MACE 0.3.16 calculations at the MACE-MPA-0 level gave the density and mean nearest-neighbour distance of the 9 crystals that contain hafnium listed here. Mean atomic masses are taken from the formula and were not calculated.

```
crystal,structure,density (g/cm³),mean atomic mass (u),mean nearest-neighbour distance (Å)
HfSO,P2_13,8.2,75.5,2.2443
HfSi6Ge3C4,R3m,4.9,43.8,2.0750
HfCo2,cubic Laves,12.1,98.8,2.5729
HfSi2N4,P2_1/m,5.6,41.5,1.7818
Hf2GeSnO8,I-4m2,7.4,56.4,1.9054
Hf2Ti2VN5,Imm2,9.2,57.4,2.1507
HfO2,P3_121,4.6,70.2,1.9567
ZrHfC2,R3m,7.6,73.4,2.1739
HfTi3O8,R-3m,6.4,37.5,2.0673
```

The largest mean nearest-neighbour distance belongs to HfCo2, the smallest to HfSi2N4. The mean nearest-neighbour distance tends to be larger where the mean atomic mass is higher.

Compare Hf2GeSnO8 and HfTi3O8: the mean atomic mass is 56.4 u against 37.5 u, the mean nearest-neighbour distance 1.9054 Å against 2.0673 Å, so Hf2GeSnO8 combines a higher mean atomic mass with a mean nearest-neighbour distance that is smaller. Another pair runs against the tendency: HfO2 has the higher mean atomic mass (70.2 u, against 43.8 u for HfSi6Ge3C4) but the smaller mean nearest-neighbour distance (1.9567 Å, against 2.0750 Å).